# Calculated distance to the site's neighbours, density of states near the Fermi level and change in volume per atom for point defects in crystals that contain cobalt

Here we have 10 point defects in crystals that contain cobalt, and for each of them the distance to the site's neighbours, density of states near the Fermi level and change in volume per atom as calculated with r2SCAN. The calculations were run in VASP.

\begin{tabular}{lrrrrr}
\hline
crystal & crystal structure & defect & mean distance to neighbours (Å) & DOS within 0.4 eV of the Fermi level (states/eV per atom) & change in volume (\%) \\
\hline
ZrInFeCo & F-43m & 25\% Ta & 2.6154 & 0.677 & -1.5 \\
Al6CoNi & P-6m2 & 16.7\% Zn & 2.3849 & 0.191 & -0.7 \\
Al10CoMo & R-3 & 2.5\% Zn & 2.7686 & 0.420 & -0.2 \\
Ti2NbCo9 & Cmmm & 5.56\% Ni & 2.5248 & 1.034 & 0.1 \\
CoNi2PtSi4 & P2\_1/m & 6.25\% Zn & 2.5694 & 0.275 & 0.3 \\
Co3NiSi4 & R3 & 6.25\% Al & 2.5495 & 0.313 & 0.6 \\
TiCo2 & cubic Laves & 25\% Zr & 2.8168 & 1.295 & 3.2 \\
CoNiSi4 & R-3m & 25\% Ge & 2.3575 & 0.194 & 4.0 \\
Co2NiSi6 & P-3m1 & 16.7\% As & 2.3649 & 0.249 & 4.4 \\
Co & fcc & 12.5\% Hf & 2.5670 & 0.596 & 10.4 \\
\hline
\end{tabular}

Of all the crystals listed, TiCo2 with 25% Zr has the highest density of states near the Fermi level (1.295 states/eV per atom) and Al6CoNi with 16.7% Zn the lowest (0.191 states/eV per atom). As a rule, though not a strict one, the crystals with a higher density of states near the Fermi level are also those with a larger distance to the site's neighbours. One exception is Ti2NbCo9 with 5.56% Ni compared with Al10CoMo with 2.5% Zn. Although the density of states near the Fermi level of Ti2NbCo9 with 5.56% Ni is higher, at 1.034 states/eV per atom against 0.420 states/eV per atom, its distance to the site's neighbours of 2.5248 Å is smaller than the 2.7686 Å of Al10CoMo with 2.5% Zn.